### Mean nearest-neighbour distance and c-axis product of resistivity and mean free path of crystals that contain cobalt

I calculated mean nearest-neighbour distance and c-axis product of resistivity and mean free path for 8 crystals that contain cobalt with PBEsol, using VASP 6.6.1. The results are collected in the table below.

| crystal | structure | mean nearest-neighbour distance (Å) | c-axis product of resistivity and mean free path (×10⁻¹⁶ Ω m²) |
|---|---|---|---|
| In2Co | I4/mcm | 2.6494 | 17.70 |
| NbCo2Ni | P4/mmm | 2.5284 | 16.86 |
| Co4Pd | I4/mmm | 2.4356 | 10.08 |
| FeCoNi2 | R-3m | 2.4554 | 9.81 |
| NbAlCoIr | P4mm | 2.5404 | 8.76 |
| Co3Pd | P4/mmm | 2.4620 | 8.04 |
| Al2Co | CdI2 type | 2.4284 | 7.57 |
| FeCo | CsCl type | 2.4240 | 7.14 |

Of all the crystals, In2Co has the largest c-axis product of resistivity and mean free path, at 17.70 ×10⁻¹⁶ Ω m², and FeCo has the smallest, at 7.14 ×10⁻¹⁶ Ω m². Crystals with a larger mean nearest-neighbour distance mostly have a larger c-axis product of resistivity and mean free path as well. This does not hold for NbAlCoIr and Co4Pd. Although NbAlCoIr has the larger mean nearest-neighbour distance (2.5404 Å against 2.4356 Å), its c-axis product of resistivity and mean free path of 8.76 ×10⁻¹⁶ Ω m² is smaller than that of Co4Pd, 10.08 ×10⁻¹⁶ Ω m².